Calculated band gap and ionisation energy for sheets that contain chlorine

This entry covers 7 sheets that contain chlorine. Their band gap and ionisation energy come from LDA calculations run in Quantum ESPRESSO. Before these calculations, all structures had been relaxed with r2SCAN+D3(BJ).

| crystal | form | band gap (eV) | ionisation energy (eV) |
|---|---|---|---|
| AlCl3 | single layer | 5.4 | 8.072 |
| YCl3 | 2 layers | 4.6 | 8.425 |
| MgCl2 | 3 layers | 4.2 | 7.733 |
| ScCl3 | 3 layers | 3.6 | 8.251 |
| CdCl2 | 5 layers | 3.3 | 8.066 |
| BiClO | 2 layers | 2.5 | 7.675 |
| ZrNCl | 2 layers | 1.8 | 6.821 |

A larger band gap tends to come with a higher ionisation energy in this table. AlCl3 and YCl3 go against this: AlCl3 has a band gap of 5.4 eV and YCl3 one of 4.6 eV, but the ionisation energy is 8.072 eV for AlCl3 and 8.425 eV for YCl3, so that of AlCl3 is lower.